## Computed entropy at 298 K and mean nearest-neighbour distance across crystals of two elements

The following table gathers 10 crystals of two elements, together with their entropy at 298 K and mean nearest-neighbour distance as calculated at the PET-OMAD-S level in UPET 0.3.1.

```
crystal            entropy at 298 K (J/(K·mol of atoms))  mean nearest-neighbour distance (Å)
MgCd (Pmma)                                         40.1                               2.9969
ZrZn (CsCl type)                                    36.4                               2.8504
Ti2Ag (I4/mmm)                                      32.7                               2.8039
SrGe2 (CdI2 type)                                   39.3                               2.7529
Al3Cu (I4/mmm)                                      32.1                               2.7510
NbGa3 (I4/mmm)                                      34.1                               2.6685
Al3Mo2 (I4/mmm)                                     25.0                               2.5823
CoSe2 (Pa-3)                                        30.0                               2.3673
BeS (zinc blende)                                   15.4                               2.0956
SnO2 (rutile)                                       18.6                               2.0667
```

As for the mean nearest-neighbour distance, the two ends of the range are marked by MgCd with 2.9969 Å and by SnO2 with 2.0667 Å. If you plot the mean nearest-neighbour distance against the entropy at 298 K, most points follow a rising trend, so a higher entropy at 298 K usually means a larger mean nearest-neighbour distance. Contrary to this tendency, SrGe2 has a higher entropy at 298 K than ZrZn (39.3 J/(K·mol of atoms) against 36.4 J/(K·mol of atoms)), while its mean nearest-neighbour distance is smaller (2.7529 Å against 2.8504 Å).